The density, formation energy and mean nearest-neighbour distance of crystals that contain nickel

For 9 crystals that contain nickel, the density, formation energy and mean nearest-neighbour distance were calculated with PBE+D3(BJ), using the unnamed code. The table collects the results. Mean atomic masses are given by the formula of each crystal and are not results of the calculations.

```
crystal         density (g/cm³)  mean atomic mass (u)  formation energy (eV/atom)  mean nearest-neighbour distance (Å)
Ni2TeSe (P4mm)            7.451                 80.99                     -0.2057                               2.3971
NiPS3 (C2/m)              3.477                 37.17                     -0.3440                               2.1250
Ni2CuI6 (C2/m)            6.245                104.70                     -0.3914                               2.6992
NiO2 (Cmcm)               5.388                 30.23                     -0.4952                               1.8520
NiO2 (R-3m)               4.580                 30.23                     -0.6810                               1.8774
NiO2 (Fd-3m)              4.854                 30.23                     -0.6845                               1.8778
NiO2 (P-3m1)              4.959                 30.23                     -0.6913                               1.8778
CoNiO4 (P2/m)             5.013                 30.27                     -0.7769                               1.8709
Ta2NiP3F3 (Cm)            6.566                 63.39                     -1.1064                               2.1518
```

Of all entries, Ni2CuI6 shows the largest mean nearest-neighbour distance and NiO2 (Cmcm) the smallest mean nearest-neighbour distance. In general, the mean atomic mass is higher where the mean nearest-neighbour distance is larger, though not in every case. The tendency does not hold for NiO2 (Fd-3m) and CoNiO4. The mean nearest-neighbour distance of NiO2 (Fd-3m) is larger (1.8778 Å against 1.8709 Å), but its mean atomic mass is lower (30.23 u against 30.27 u).